### Films with (11-20) faces: electron affinity and band gap

This brief covers 14 films with (11-20) faces. Their electron affinity and band gap were calculated with r2SCAN+rVV10, run in VASP 6.6.1. The crystal structures had been relaxed beforehand with r2SCAN.

| crystal | crystal structure | film | electron affinity (eV) | band gap (eV) |
|---|---|---|---|---|
| PdTeSe(11-20) | P3m1 | 3.9 Å | 4.12 | 0.7 |
| InBP2(11-20) | R3m | 7.3 Å | 4.41 | 0.8 |
| Al2SbAs(11-20) | R3m | 10.5 Å | 4.43 | 0.8 |
| Ge3Sn(11-20) | R3m | 6.3 Å, H-capped | 3.44 | 1.3 |
| GeSnSeS(11-20) | R3m | 4.0 Å | 3.71 | 1.3 |
| GaAlAs2(11-20) | R3m | 8.0 Å | 4.08 | 1.4 |
| MgSiN2(11-20) | R-3m | 7.1 Å | 2.59 | 1.7 |
| SiSn(11-20) | wurtzite | 8.4 Å, H-capped | 3.18 | 1.7 |
| MgZnO2(11-20) | P3m1 | 4.9 Å | 3.17 | 2.7 |
| KInS2(11-20) | R-3m | 7.8 Å | 2.56 | 2.9 |
| AlBN2(11-20) | P3m1 | 10.0 Å | 2.21 | 3.0 |
| MgZn4S5(11-20) | R3m | 7.8 Å | 3.20 | 3.2 |
| MgTe(11-20) | wurtzite | 13.7 Å | 2.94 | 3.2 |
| NaCNO(11-20) | R3m | 6.9 Å | 1.37 | 5.1 |

On the whole, the electron affinity falls as the band gap rises. For MgZn4S5(11-20) and MgSiN2(11-20) the order is different: MgZn4S5(11-20) has the larger band gap (3.2 eV versus 1.7 eV), while its electron affinity (3.20 eV) is larger than that of MgSiN2(11-20) (2.59 eV). Another exception is MgTe(11-20). Although it has a larger band gap than KInS2(11-20) (3.2 eV compared with 2.9 eV), its electron affinity of 2.94 eV is larger than the 2.56 eV found for KInS2(11-20). The band gap of NaCNO(11-20) is the largest in the table, at 5.1 eV, and that of PdTeSe(11-20) the smallest, at 0.7 eV. The 3 crystals that contain nitrogen have a mean band gap of 3.3 eV, against 1.8 eV for the others.